**The volume per atom, product of resistivity and mean free path and basal-plane Drude plasma energy of crystals that contain nickel**

The values in the table were not taken from experiment but calculated with PBE in VASP: they gave the volume per atom, product of resistivity and mean free path and basal-plane Drude plasma energy of 17 crystals that contain nickel.

| crystal | structure | volume per atom (Å³) | resistivity × mean free path (×10⁻¹⁶ Ω m²) | basal-plane Drude plasma energy (eV) |
|---|---|---|---|---|
| NiCuRu | P3m1 | 12.437 | 6.29 | 6.269 |
| NiCu | WC type | 11.355 | 6.95 | 5.648 |
| NiPtGe | P3m1 | 14.655 | 11.67 | 5.154 |
| NiIr | P4/mmm | 12.752 | 4.79 | 7.387 |
| TiNi | P4/mmm | 13.605 | 5.32 | 5.709 |
| Mn2NiPt | I4/mmm | 13.914 | 10.69 | 4.941 |
| Co2NiAg | P4/mmm | 12.617 | 6.61 | 6.046 |
| Ni3AuSn2 | P-3m1 | 15.315 | 10.73 | 5.875 |
| Al2Ni2PtRu | P4mm | 12.968 | 11.00 | 4.135 |
| FeNiIr2 | P4/mmm | 12.988 | 5.32 | 6.485 |
| NiPt | R-3m | 13.568 | 5.73 | 7.010 |
| NiRu | P3m1 | 12.536 | 6.11 | 5.883 |
| CoNiSi2 | P4/mmm | 11.002 | 8.87 | 5.500 |
| AlNiPt | P3m1 | 13.745 | 8.62 | 6.449 |
| FeNi2Ir | P-3m1 | 12.364 | 7.61 | 6.202 |
| NiPdGe | P3m1 | 14.224 | 10.25 | 5.407 |
| NiTc | P4/nmm | 12.673 | 4.57 | 7.325 |

Crystals with a larger product of resistivity and mean free path mostly had a lower basal-plane Drude plasma energy, though the tendency was not strict. Comparing AlNiPt with TiNi gave a counterexample. The product of resistivity and mean free path of AlNiPt, 8.62 ×10⁻¹⁶ Ω m², was larger than that of TiNi, 5.32 ×10⁻¹⁶ Ω m², whereas its basal-plane Drude plasma energy, 6.449 eV, was higher than the 5.709 eV found for TiNi. Taking only the 5 crystals that contain platinum, we obtained a mean product of resistivity and mean free path of 9.54 ×10⁻¹⁶ Ω m², compared with 6.95 ×10⁻¹⁶ Ω m² for all others. Volumes calculated with PBE are usually slightly larger than measured, and the densities are correspondingly slightly too low.